Longitudinal speed of sound and mean nearest-neighbour distance across crystals that contain selenium

For 14 crystals that contain selenium, the longitudinal speed of sound and mean nearest-neighbour distance given here were computed with PBEsol, using VASP.

```
crystal	longitudinal speed of sound (km/s)	mean nearest-neighbour distance (Å)
Cs2HgSe (Heusler)	2.14	3.66
Ag2Se (Cmcm)	2.36	2.53
CdPb3Te2Se2 (R3m)	3.13	3.03
Pb5TeSe4 (R-3m)	3.30	3.07
MgHgSe2 (P-6m2)	3.42	2.63
K2Se (antifluorite)	3.52	3.30
Pb4SeS3 (Pmmm)	3.58	2.96
TlCuSeS (Pmm2)	3.62	2.39
Cd2SeS (P3m1)	3.84	2.55
LiCoSe2 (R-3m)	4.36	2.46
La2SeS (P4/mmm)	4.67	2.96
MgZn2SeS2 (P3m1)	5.05	2.35
Zn4SeO3 (P-43m)	5.26	2.06
CuBSeS (I2_12_12_1)	6.09	2.05
```

There is a broad tendency for the mean nearest-neighbour distance to move opposite to the longitudinal speed of sound, so that a higher longitudinal speed of sound mostly comes with a smaller mean nearest-neighbour distance. Not every pair follows it, however. For K2Se the longitudinal speed of sound is 3.52 km/s and for Ag2Se it is 2.36 km/s, so K2Se has the higher longitudinal speed of sound, but its mean nearest-neighbour distance of 3.30 Å is larger than the 2.53 Å found for Ag2Se. La2SeS and TlCuSeS likewise run against the tendency, since La2SeS combines the higher longitudinal speed of sound of the two, 4.67 km/s versus 3.62 km/s, with a mean nearest-neighbour distance of 2.96 Å that is larger than the 2.39 Å found for TlCuSeS. The mean nearest-neighbour distance ranges from 2.05 Å for CuBSeS to 3.66 Å for Cs2HgSe.